Point defects in crystals that contain germanium compared by defect formation energy, maximum shift of a host atom and outward shift of the neighbours

The table lists defect formation energy, maximum shift of a host atom and outward shift of the neighbours for 9 point defects in crystals that contain germanium, all calculated at the PBEsol level with VASP.

```
crystal     crystal structure                                             defect  defect formation energy (eV)  max. shift of a host atom (Å)  mean outward shift of neighbours (Å)
Si4GeC                   Imm2                Si-on-Ge antisite, cell of 30 atoms                         -0.41                           0.09                                  -0.1
ZrTi3Si3Ge                 Pm         Si vacancy (site 2 of 3), cell of 31 atoms                          2.64                           0.12                                   0.0
MgGeN2                   P3m1                Ge-on-Mg antisite, cell of 36 atoms                          2.00                           0.17                                  -0.1
SiGe5N8                  R-3m         Ge vacancy (6-fold site), cell of 27 atoms                          7.57                           0.22                                   0.1
Si2GeSn3N8                 Pm         Sn vacancy (site 2 of 3), cell of 27 atoms                          8.10                           0.29                                   0.1
Si3Ge2C                  P3m1  C-on-Si antisite (next to 4 Ge), cell of 24 atoms                          1.24                           0.32                                  -0.3
HfTi2GeO8                Cmm2          O vacancy (site 1 of 4), cell of 23 atoms                          3.97                           0.35                                   0.1
HfSiGe2O8                Cmmm                       Ge vacancy, cell of 23 atoms                          9.94                           0.76                                   0.2
Ge3SnTe4                   Cm         Te vacancy (site 2 of 3), cell of 23 atoms                          1.80                           3.16                                  -0.6
```

At 0.2 Å, the outward shift of the neighbours of the Ge vacancy in HfSiGe2O8 is the largest in the set, while the Te vacancy in Ge3SnTe4 sits at the bottom with -0.6 Å. The outward shift of the neighbours mostly follows the defect formation energy: the higher the one, the larger the other, with some exceptions. Not every pair fits. The Te vacancy in Ge3SnTe4 has 1.80 eV for the defect formation energy and the Si-on-Ge antisite in Si4GeC has -0.41 eV, but the outward shift of the neighbours of the Te vacancy in Ge3SnTe4 (-0.6 Å) is smaller than that of the Si-on-Ge antisite in Si4GeC (-0.1 Å).